Here we look at 7 crystals of space group P3m1 that contain phosphorus. For each one, the density, minimum direct gap and lattice parameter a were calculated with RPBE, using GPAW 26.7.0.

<table>
<tr><th>crystal</th><th>density (g/cm³)</th><th>minimum direct gap (eV)</th><th>a (Å)</th></tr>
<tr><td>AlInAsP</td><td>4.029</td><td>1.026</td><td>4.157</td></tr>
<tr><td>AlBP2</td><td>2.510</td><td>1.168</td><td>3.548</td></tr>
<tr><td>AlInP2</td><td>3.520</td><td>1.455</td><td>4.070</td></tr>
<tr><td>GaAlP2</td><td>3.052</td><td>1.519</td><td>3.929</td></tr>
<tr><td>Al2InP3</td><td>3.133</td><td>1.728</td><td>4.026</td></tr>
<tr><td>Al3As2P</td><td>3.130</td><td>1.968</td><td>4.030</td></tr>
<tr><td>Al5InP6</td><td>2.714</td><td>1.990</td><td>3.974</td></tr>
</table>

The lattice parameter a ranges from 3.548 Å for AlBP2 up to 4.157 Å for AlInAsP. The lattice parameter a and the density tend to rise together in this table, although not without exception. Compare Al3As2P with Al2InP3. Although Al3As2P has the larger lattice parameter a of the two (4.030 Å and 4.026 Å), its density of 3.130 g/cm³ is lower than the 3.133 g/cm³ of Al2InP3. Among the crystals in the table, 4 contain indium. Their mean lattice parameter a is 4.057 Å, whereas the mean for the others is 3.836 Å.